**Crystals of space group Cmme, formation energy, density and volume per atom**

The table gives formation energy, density and volume per atom for 16 crystals of space group Cmme, calculated with r2SCAN in VASP. The mean atomic mass column follows directly from each formula.

```
crystal    mean atomic mass (u)  formation energy (eV/atom)  density (g/cm³)  volume per atom (Å³)
TaW                       182.4                       −0.04             17.9                16.902
InAu3BiSb                 172.7                       −0.07             12.0                23.924
NbW                       138.4                       −0.04             13.6                16.834
TaWMo4                    124.8                       −0.05             12.9                16.067
ScGeBiTe4                 119.6                       −0.48              6.3                31.753
TiAuPd                    117.1                       −0.61             12.1                16.067
AlW                       105.4                        0.09             11.2                15.641
HfCoIrSi2                  97.2                       −0.81             11.3                14.276
VMoGe4                     72.9                       −0.10              8.2                14.773
WMoSi4                     65.4                       −0.38              8.1                13.408
InCuO                      64.8                       −0.56              6.0                17.819
TiWSi4                     57.3                       −0.34              6.9                13.709
Fe2Ni                      56.8                       −0.01              8.3                11.347
ZrHfTi2N4                  52.7                       −1.95              8.1                10.750
Sc2GeS4                    41.5                       −1.53              3.3                20.637
YSc2AlN4                   32.7                       −1.76              4.7                11.675
```

Density ranges from 3.3 g/cm³ for Sc2GeS4 to 17.9 g/cm³ for TaW. A higher mean atomic mass tends to go with a higher density, though not without exceptions. ScGeBiTe4 and Fe2Ni go against this tendency. The mean atomic mass of ScGeBiTe4 is 119.6 u and that of Fe2Ni is 56.8 u, but the density of ScGeBiTe4, 6.3 g/cm³, is lower than that of Fe2Ni, 8.3 g/cm³. The volume per atom of ScGeBiTe4, 31.753 Å³, exceeds that of Fe2Ni, 11.347 Å³, enough to make ScGeBiTe4 the less dense of the two although its atoms are heavier. Mean density: 4.8 g/cm³ for the 3 crystals that contain scandium, 10.5 g/cm³ for the others.